**Net spin moment per atom, degree of spin polarisation near the Fermi level and density of states near the Fermi level of crystals of space group P-3m1**

The table lists 8 crystals of space group P-3m1. For each crystal it gives the net spin moment per atom, degree of spin polarisation near the Fermi level and density of states near the Fermi level. All values were calculated with PBEsol in SIESTA.

```
crystal,net moment per atom (μB),degree of spin polarisation (%),DOS within 0.2 eV of the Fermi level (states/eV per atom)
Fe3Co2Pt,2.1,73.1,1.1
Fe3Co2Ni,2.1,75.1,1.2
Fe3Co2Pd,2.0,73.7,1.1
VMnSb2,1.1,32.4,0.9
CrAg2O2,0.5,87.7,0.5
Ti2CrN3,0.3,15.2,0.5
CoCu5,0.3,40.5,0.5
Sr2CrGeO6,0.2,100.0,0.5
```

The degree of spin polarisation near the Fermi level ranges from 15.2 % to 100.0 %. The low end is Ti2CrN3. The high end is Sr2CrGeO6. In this table, the density of states near the Fermi level and the degree of spin polarisation near the Fermi level show no clear relation. In the series Fe3Co2Ni 75.1 %, Fe3Co2Pd 73.7 %, Fe3Co2Pt 73.1 %, one element moves down its group. The degree of spin polarisation near the Fermi level decreases every time.